Computed electronic permittivity and minimum direct gap across crystals that contain oxygen

We report the electronic permittivity and minimum direct gap of 12 crystals that contain oxygen, calculated at the LDA level with VASP. Before the present calculations, each structure was relaxed with r2SCAN. Mean atomic mass is derived from composition, not from the calculations.

| crystal | electronic relative permittivity | minimum direct gap (eV) | mean atomic mass (u) |
|---|---|---|---|
| HfSiO4 (I4_1/amd) | 4.0 | 5.66 | 45 |
| LiTaO3 (R3c) | 5.1 | 3.78 | 47 |
| Sc2GeSnO7 (Cm) | 3.9 | 3.64 | 36 |
| CaTiO3 (R-3) | 4.8 | 3.61 | 27 |
| Sr2TaAlO6 (Fm-3m) | 4.4 | 3.55 | 48 |
| HfSnO4 (Pnc2) | 4.5 | 3.00 | 60 |
| YCuO2 (R-3m) | 4.9 | 2.70 | 46 |
| BaPb3O4 (I4mm) | 5.9 | 2.16 | 103 |
| ZnGeO3 (R3c) | 4.7 | 1.82 | 37 |
| GeO2 (rutile) | 4.3 | 1.74 | 35 |
| Mg2TaAlO6 (Fm-3m) | 4.5 | 1.56 | 35 |
| SnO2 (Pbcn) | 4.5 | 1.35 | 50 |

The tabulated values show no consistent link between electronic permittivity and minimum direct gap. Across the set, minimum direct gap spans 1.35 eV (SnO2) to 5.66 eV (HfSiO4).

These results do not establish that every crystal listed can be made, and some are known only from calculations.